Surface energy, density of states near the Fermi level and work function of films with (100) faces

I run PBEsol calculations in Quantum ESPRESSO 7.5 for 12 films with (100) faces, and the table shows the resulting surface energy, density of states near the Fermi level and work function.

```
crystal        crystal structure    film  surface energy (J/m²)  DOS within 0.2 eV of the Fermi level (states/eV per atom)  work function (eV)
NbMo2(100)                  Fmmm   6.3 Å                  3.543                                                      1.366                 3.9
NbNi3(100)                I4/mmm   5.4 Å                  2.929                                                      1.165                 4.6
PtRu(100)                 Pmn2_1   5.4 Å                  2.868                                                      1.546                 5.0
Hf4CuAg(100)                C2/m  11.3 Å                  2.859                                                      1.575                 4.0
Fe2Co5(100)                 C2/m   4.1 Å                  2.699                                                      0.928                 4.6
Al4Ni3Pt(100)               Cmmm  14.6 Å                  2.340                                                      0.450                 4.4
HfTiSi2(100)              Pmn2_1   3.7 Å                  2.182                                                      0.723                 4.2
Ti2BC(100)                P2_1/m   4.4 Å                  1.921                                                      0.522                 3.3
Ru2AsP(100)               Pmn2_1   4.8 Å                  1.722                                                      1.029                 4.7
CoPdGe2(100)              Pmn2_1   6.8 Å                  1.644                                                      0.579                 4.6
ZrPtSi2(100)              Pmn2_1   6.1 Å                  1.441                                                      0.504                 4.3
Li2Au5(100)                 C2/m  14.0 Å                  0.922                                                      0.276                 4.6
```

The surface energy ranges from 0.922 J/m² for Li2Au5(100) up to 3.543 J/m² for NbMo2(100). The surface energy and the density of states near the Fermi level mostly go together. A higher surface energy usually comes with a higher density of states near the Fermi level. Against this tendency, Al4Ni3Pt(100) has a higher surface energy than Ru2AsP(100) (2.340 J/m² against 1.722 J/m²) and yet a lower density of states near the Fermi level (0.450 states/eV per atom against 1.029 states/eV per atom). I find the same kind of exception when I compare NbMo2(100) with Hf4CuAg(100). With 3.543 J/m² against 2.859 J/m², NbMo2(100) has the higher surface energy, and still its density of states near the Fermi level is lower: 1.366 states/eV per atom, where Hf4CuAg(100) gives 1.575 states/eV per atom.